**Computed values: mean nearest-neighbour distance, shear modulus and bulk modulus of crystals of space group R-3m**

Below are the mean nearest-neighbour distance, shear modulus and bulk modulus of 13 crystals of space group R-3m. We calculated them with MACE-MPA-0, using MACE.

```
crystal     mean nearest-neighbour distance (Å)  shear modulus (GPa)  bulk modulus (GPa)
SrCaBr4                                  3.1189                    8                  30
NaAg7O4                                  2.0987                    3                  52
MgZnO2                                   2.1357                   76                 161
Tl2CdSe2O6                               2.0253                   13                  49
TiCo4W                                   2.4635                   84                 197
LaMgPO                                   2.4579                   49                  92
Sc5In2N7                                 2.2742                  115                 179
Sb                                       2.9325                   15                  37
Ta6Co7                                   2.5386                   77                 221
Zn2GaIn3O8                               2.0695                   59                 139
YNbC2                                    2.3265                  121                 206
LiSbO2                                   2.3499                   18                  80
Sc6InN7                                  2.2588                  136                 185
```

Crystals with a higher shear modulus tend to have a higher bulk modulus as well. The rule is not strict. Sc6InN7 and Ta6Co7 break the pattern. With 136 GPa against 77 GPa, Sc6InN7 has the higher shear modulus. Its bulk modulus of 185 GPa is lower than the 221 GPa of Ta6Co7. Take the averages. The 3 crystals that contain indium come to 103 GPa in shear modulus, and the rest to 46 GPa. Of all the crystals here, Sc6InN7 has the highest shear modulus: 136 GPa. At the other end sits NaAg7O4, with 3 GPa.

These results say nothing about whether each crystal can actually be made. Some of them exist only on paper.